Calculated band gaps of crystals of three elements

For this report I calculated the band gaps of 12 crystals of three elements with MGGAC, using VASP, and the results are collected in the table. For the geometry of each crystal I used structures relaxed earlier with r2SCAN. The mean atomic mass in the table is not a result of my calculations. It follows directly from the formula of each crystal.

```
crystal   structure  mean atomic mass (u)  band gap (eV)
Pb3Te2Se     I4/mmm                159.30           0.92
TiNbSi4        C2/m                 42.19           0.00
AlGa2P3       I-4m2                 43.23           2.29
Y3AlN         Pm-3m                 61.54           0.00
BaTiO3         Amm2                 46.64           2.87
Ge3Te2Se     I4/mmm                 92.01           0.17
YAgO2      P6_3/mmc                 57.19           2.86
Al3InN4        P3m1                 31.47           2.03
BaNbO3     P6_3/mmc                 55.65           0.00
Ti2SiGe      Pmc2_1                 49.11           0.00
Ag3H2S         Immm                 59.61           0.00
TlAgTe         Pnma                146.62           1.10
```

Comparing the mean atomic mass with the band gap, I did not see a consistent pattern in these crystals.